Survey of density, minimum direct gap and volume per atom across crystals that contain gallium

For 10 crystals that contain gallium, the density, minimum direct gap and volume per atom were calculated with PBEsol+D3 using SIESTA 5.4.2, and the results are collected in the table below. Mean atomic masses are included for reference. They are fixed by the composition and do not come from the calculations.

| crystal | mean atomic mass (u) | density (g/cm³) | minimum direct gap (eV) | volume per atom (Å³) |
|---|---|---|---|---|
| AlGaO3 (R-3) | 29 | 5.3 | 4.09 | 9.128 |
| GaBP2 (P3m1) | 36 | 3.8 | 1.06 | 15.631 |
| ZnGa2O4 (spinel) | 38 | 6.2 | 2.77 | 10.367 |
| Ga4SeS3 (Cm) | 57 | 4.3 | 1.29 | 21.810 |
| GaBAs2 (R3m) | 58 | 5.3 | 0.47 | 18.110 |
| Ga3BAs4 (P-43m) | 65 | 5.4 | 1.10 | 20.120 |
| AlGa2As3 (P3m1) | 65 | 4.8 | 0.87 | 22.744 |
| Ga3AlAs4 (P-4m2) | 67 | 4.9 | 0.85 | 22.826 |
| Ga2TeSe (R3m) | 87 | 5.3 | 0.24 | 26.859 |
| Ga5Sb4P (I-4) | 87 | 5.4 | 0.33 | 26.546 |

On balance, a higher mean atomic mass goes with a larger volume per atom in this set. One departure from the trend involves ZnGa2O4 and GaBP2. The mean atomic mass is 38 u for ZnGa2O4 and 36 u for GaBP2, whereas the volume per atom is 10.367 Å³ and 15.631 Å³ respectively, so the volume per atom of ZnGa2O4 is smaller despite its higher mean atomic mass. Of the crystals listed, Ga2TeSe has the largest volume per atom, at 26.859 Å³, and AlGaO3 the smallest volume per atom, at 9.128 Å³.